## Computed volume per atom and bulk modulus of crystals of four elements

For 17 crystals of four elements, the table gives the volume per atom and bulk modulus that GPAW yields at the PBEsol level.

| crystal | structure | volume per atom (Å³) | bulk modulus (GPa) |
|---|---|---|---|
| Cs2HgSnTe4 | I-42m | 37.9 | 16.4 |
| KNaHgTe2 | P-4m2 | 36.2 | 24.4 |
| CsGeI2Cl | Pmmm | 36.2 | 21.9 |
| CsKCdSe2 | P-4m2 | 34.2 | 26.5 |
| In3AgAs2Te2 | P-4m2 | 30.4 | 50.8 |
| In3AgP2Te2 | P-4m2 | 28.8 | 55.3 |
| Rb2CaHfSe4 | C2/m | 28.4 | 39.0 |
| MgCd2HgSe4 | Cm | 27.8 | 50.1 |
| AlGaIn2Se4 | Pm | 23.7 | 34.0 |
| Zn3TeSeS | P3m1 | 23.0 | 62.6 |
| Zn3CdSe3S | R3m | 22.8 | 64.8 |
| Na2LiY3S6 | C2/m | 21.3 | 49.9 |
| Li2Ga2SeS3 | Cm | 20.6 | 42.8 |
| GaCu2BSe4 | I-4 | 19.1 | 84.2 |
| Li6IBrCl4 | Cmmm | 18.8 | 30.7 |
| Sr2ZrHfO6 | P4/mmm | 14.0 | 169.6 |
| HfMoN2F2 | P-4m2 | 10.8 | 234.7 |

Of all entries, HfMoN2F2 has the highest bulk modulus, at 234.7 GPa, and Cs2HgSnTe4 has the lowest, at 16.4 GPa. Crystals with a higher bulk modulus mostly have a smaller volume per atom. In3AgP2Te2 and Li6IBrCl4 run against this tendency: In3AgP2Te2 has the higher bulk modulus of the two (55.3 GPa against 30.7 GPa), yet its volume per atom, 28.8 Å³, is larger than that of Li6IBrCl4, 18.8 Å³.